Calculations with EAM, run in LAMMPS, provide the lattice parameter b, minimum optical phonon frequency and volume per atom of the 7 crystals of space group Cmme below.

\begin{tabular}{lrrr}
\hline
crystal & b (Å) & min. optical phonon at Γ (cm⁻¹) & volume per atom (Å³) \\
\hline
Fe2Ni & 3.9108 & -44.58 & 11.4 \\
CoCu & 4.1585 & -63.20 & 11.7 \\
WMo3 & 4.4629 & 54.01 & 15.7 \\
WMo & 4.4692 & 101.61 & 15.8 \\
TiW & 4.5771 & 63.69 & 16.7 \\
AgMo & 4.5753 & 29.55 & 16.8 \\
TaW & 4.5643 & 69.47 & 16.8 \\
\hline
\end{tabular}

As a rule, the volume per atom is larger where the lattice parameter b is larger, with some exceptions. TiW runs against this trend. Its lattice parameter b is larger than that of TaW (4.5771 Å against 4.5643 Å), yet its volume per atom is smaller (16.7 Å³ against 16.8 Å³). Negative entries in this table stand for imaginary phonon frequencies. Where one appears, the structure is not stable in the form given.